Here we have calculated the substitution energy and distance to the site's neighbours for 10 tin-doped crystals, using PBE as the method and GPAW 26.7.0 as the program, and collected the results in a table.

```
crystal     crystal structure                             defect  substitution energy (eV)  mean distance to neighbours (Å)
Ga2NiS4                     –  Sn-doped, sheet, cell of 28 atoms                       1.7                           2.5462
B2TeS2                 I4_1md         Sn-doped, cell of 30 atoms                       1.3                           2.6277
Al4As3P                 P-43m         Sn-doped, cell of 32 atoms                       1.9                           2.6737
GaAlAs2                Pmn2_1         Sn-doped, cell of 32 atoms                       1.6                           2.6839
AlInAsP                    Pm         Sn-doped, cell of 24 atoms                       1.9                           2.7172
RbGa3                   I-4m2         Sn-doped, cell of 24 atoms                       0.3                           2.7319
Al3Sb2As                 P3m1         Sn-doped, cell of 24 atoms                       1.1                           2.7872
Ga7Te10                   R32         Sn-doped, cell of 34 atoms                       1.0                           2.8886
Al2CdTe4                  I-4         Sn-doped, cell of 35 atoms                       1.3                           2.9391
ScGe2SbSe5                  –  Sn-doped, sheet, cell of 36 atoms                      -0.2                           2.9482
```

As a rule of thumb for this table, a larger distance to the site's neighbours mostly comes with a lower substitution energy, even if not every pair of crystals follows it. We should not expect the rule to hold for every pair. For Sn-doped AlInAsP and Sn-doped B2TeS2, the distance to the site's neighbours values are 2.7172 Å and 2.6277 Å, so Sn-doped AlInAsP has the larger one, but the substitution energy values are 1.9 eV and 1.3 eV, and the substitution energy of Sn-doped AlInAsP is higher.

Likewise, Sn-doped Al2CdTe4 and Sn-doped RbGa3 do not follow the pattern. With 2.9391 Å, Sn-doped Al2CdTe4 has the larger distance to the site's neighbours, compared with 2.7319 Å for Sn-doped RbGa3, and yet the substitution energy of Sn-doped Al2CdTe4, which is 1.3 eV, is higher than that of Sn-doped RbGa3, which is 0.3 eV. Sn-doped AlInAsP and Sn-doped RbGa3 are close in distance to the site's neighbours, at 2.7172 Å and 2.7319 Å, but they differ clearly in substitution energy, which is 1.9 eV for Sn-doped AlInAsP and 0.3 eV for Sn-doped RbGa3. All defects here are neutral, and their energies refer to atoms exchanged with the pure elements.